## Computed values of mean nearest-neighbour distance and band gap: single layers

Values of mean nearest-neighbour distance and band gap are given for 7 single layers. All were calculated with PBEsol in VASP.

```
crystal      mean nearest-neighbour distance (Å)  band gap (eV)
Nb2WMoSe2S6                                 2.43            0.0
TiSnSe3S                                    2.51            0.0
BaHfSe6                                     2.80            0.0
TiWTeSe3                                    2.56            0.0
AlGa7Te4Se4                                 2.50            1.2
Al6TeSe3S2                                  2.41            1.9
Ga6TeSe3S2                                  2.42            2.3
```

Crystals with a larger band gap tend to have a smaller mean nearest-neighbour distance. Against the trend, AlGa7Te4Se4, although its band gap (1.2 eV) is larger than that of Nb2WMoSe2S6 (0.0 eV), has a mean nearest-neighbour distance of 2.50 Å, which is larger than the 2.43 Å of Nb2WMoSe2S6. Across the table, the mean nearest-neighbour distance ranges from 2.41 Å for Al6TeSe3S2 to 2.80 Å for BaHfSe6.